Tantalum vacancies and their defect formation energy and density of states near the Fermi level

We report the defect formation energy and density of states near the Fermi level of 8 tantalum vacancies. The values were obtained from PBEsol calculations in SIESTA.

```
crystal,crystal structure,defect,defect formation energy (eV),DOS within 0.4 eV of the Fermi level (states/eV per atom)
Ti3TaSi4,Pmmm,"Ta vacancy, cell of 31 atoms",1.32,0.605
TiTa2C3,I4/mmm,"Ta vacancy, cell of 29 atoms",5.81,0.251
HfTaCN,Cm,"Ta vacancy (site 2 of 3), cell of 23 atoms",5.33,0.290
TaNb3N4,C2,"Ta vacancy, cell of 31 atoms",3.87,0.220
YScTa2Ga4As4,C222,"Ta vacancy, cell of 23 atoms",1.85,0.474
TaSi2,P6_422,"Ta vacancy, cell of 26 atoms",3.70,0.289
TiTaAl6,Cmmm,"Ta vacancy, cell of 31 atoms",2.20,0.333
TaAgS3,Cmcm,"Ta vacancy, cell of 29 atoms",5.80,0.317
```

Across the table, the defect formation energy spans from 1.32 eV for the Ta vacancy in Ti3TaSi4 up to 5.81 eV for the Ta vacancy in TiTa2C3. In most cases, the crystals with the higher density of states near the Fermi level have the lower defect formation energy. The Ta vacancy in TaAgS3 and the Ta vacancy in TaNb3N4 run against this tendency. The Ta vacancy in TaAgS3 has the higher density of states near the Fermi level of the two (0.317 states/eV per atom against 0.220 states/eV per atom), yet its defect formation energy is higher (5.80 eV against 3.87 eV). We consider neutral defects only. Their energies are computed for atoms exchanged with the pure elements.